What follows is a table of volume per atom, formation energy and density for 13 crystals that contain aluminium, computed with PBE in the unnamed code. Unlike the other columns, the mean atomic mass is simply worked out from the formula and is not a computed result.

```
crystal      structure  volume per atom (Å³)  formation energy (eV/atom)  mean atomic mass (u)  density (g/cm³)
AlAu            P2_1/m                17.546                     -0.4087                 112.0             10.6
Al5Ga3Au4        P-42m                18.827                     -0.3506                  94.3              8.3
AlInSbP           P3m1                27.946                     -0.1537                  73.6              4.4
Al4GaSb2As3        R3m                26.155                     -0.2985                  64.6              4.1
Al2In6AsN7          Cm                15.948                     -0.0735                  57.2              6.0
ScHf3Al12         P4mm                17.272                     -0.4085                  56.5              5.4
AlCu3            P-3m1                12.841                     -0.0473                  54.4              7.0
AlCu         CsCl type                13.399                     -0.1527                  45.3              5.6
Al2GaInN4         P3m1                12.203                     -0.6830                  36.8              5.0
Al6As             R-3m                25.283                      0.1490                  33.8              2.2
NaAl2CuO4        P-6m2                10.844                     -2.1256                  25.6              3.9
CaAl4O7           C2/c                12.775                     -3.0337                  21.7              2.8
NaAlO2        P4_12_12                12.920                     -2.5619                  20.5              2.6
```

The volume per atom is largest for AlInSbP (27.946 Å³) and smallest for NaAl2CuO4 (10.844 Å³). On the whole, the mean atomic mass goes up with the volume per atom: where the volume per atom is larger, the mean atomic mass is mostly higher too.

The tendency does not hold for Al6As and Al2In6AsN7. Although Al6As has a larger volume per atom (25.283 Å³ against 15.948 Å³), its mean atomic mass (33.8 u) is lower than that of Al2In6AsN7 (57.2 u). Among the 3 crystals that contain arsenic, the volume per atom averages 22.462 Å³, while the other crystals average 15.657 Å³. AlAu and ScHf3Al12 have nearly the same volume per atom (17.546 Å³ and 17.272 Å³), but their mean atomic mass differs clearly: 112.0 u against 56.5 u.

With PBE, expect volumes slightly above measured values and densities slightly below them. Keep in mind that calculations like these don't tell us whether all of these crystals can actually be made. Some of them exist only on paper.